Density and mean nearest-neighbour distance of crystals that contain cobalt

The density and mean nearest-neighbour distance of 12 crystals that contain cobalt are shown below. They were computed with the unnamed plane-wave code at the r2SCAN level. The mean atomic mass is not a calculated result. It follows from the chemical formula.

```
crystal,mean atomic mass (u),density (g/cm³),mean nearest-neighbour distance (Å)
FeCoSi4 (P4/mmm),37.9,4.98,2.307
Y2Ga8Co (P4/mmm),72.2,6.77,2.733
CoCu5Sn2 (Pmm2),76.8,9.35,2.578
Co2NiRuSi8 (Pmmm),41.9,5.27,2.315
Co2C (Pnnm),43.3,8.10,1.882
Co3Ni3Sn4TeS3 (Cm),75.1,7.56,2.325
ZrCoAs (P-42m),75.0,7.32,2.531
Co2SnPb3 (Fmm2),143.0,11.86,2.786
CoPdGe2 (Pmc2_1),77.7,8.93,2.374
Al2InFe3Co6 (Immm),57.5,8.01,2.437
BaCo2O3 (Cmmm),50.5,5.71,1.987
Ti3Co4Cu (R-3m),55.4,7.56,2.446
```

Most crystals with a higher mean atomic mass also show a larger mean nearest-neighbour distance. CoPdGe2 goes against this tendency when set beside Y2Ga8Co. Its mean atomic mass is higher (77.7 u against 72.2 u). Its mean nearest-neighbour distance is smaller (2.374 Å against 2.733 Å). Among these crystals, the mean nearest-neighbour distance is largest for Co2SnPb3 and smallest for Co2C. The values are 2.786 Å and 1.882 Å.